### Shear modulus, bulk modulus, minimum optical phonon frequency and volume per atom of crystals that contain tungsten

The table below lists the shear modulus, bulk modulus, minimum optical phonon frequency and volume per atom of 12 crystals that contain tungsten, all calculated with PET-OMat-S in UPET.

| crystal | shear modulus (GPa) | bulk modulus (GPa) | min. optical phonon at Γ (cm⁻¹) | volume per atom (Å³) |
|---|---|---|---|---|
| Ta2CrWN2 (P4mm) | 161 | 309 | 104.4 | 11.9 |
| TaVWC2 (R3m) | 137 | 269 | 88.7 | 11.6 |
| Co6WMo (P-6m2) | 132 | 242 | 119.6 | 11.5 |
| ReW2O9 (P4/mmm) | 128 | 223 | 49.2 | 14.1 |
| Zr7WN8 (P-3m1) | 111 | 236 | 81.6 | 12.3 |
| NbW2Mo2 (Fmm2) | 106 | 252 | 74.5 | 16.4 |
| TiAl6W (C2/m) | 90 | 123 | 147.9 | 15.4 |
| Nb2WMo3 (Cmm2) | 82 | 226 | 62.4 | 16.6 |
| TiRh2W (P4/mmm) | 82 | 228 | 104.2 | 14.9 |
| TiWO5 (Pmn2_1) | 60 | 158 | 29.6 | 13.6 |
| AgPtW2 (Pmm2) | 57 | 240 | 47.6 | 16.0 |
| Ag6WSiO8 (R3) | 11 | 48 | 40.7 | 16.0 |

Crystals with a larger volume per atom tend to have a lower shear modulus, although the trend is not without exceptions. NbW2Mo2 and TiWO5 run counter to this tendency. NbW2Mo2 has the larger volume per atom of the two, 16.4 Å³ against 13.6 Å³, but a higher shear modulus, 106 GPa against 60 GPa. Among the crystals listed, Nb2WMo3 has the largest volume per atom, at 16.6 Å³, while Co6WMo has the smallest, at 11.5 Å³.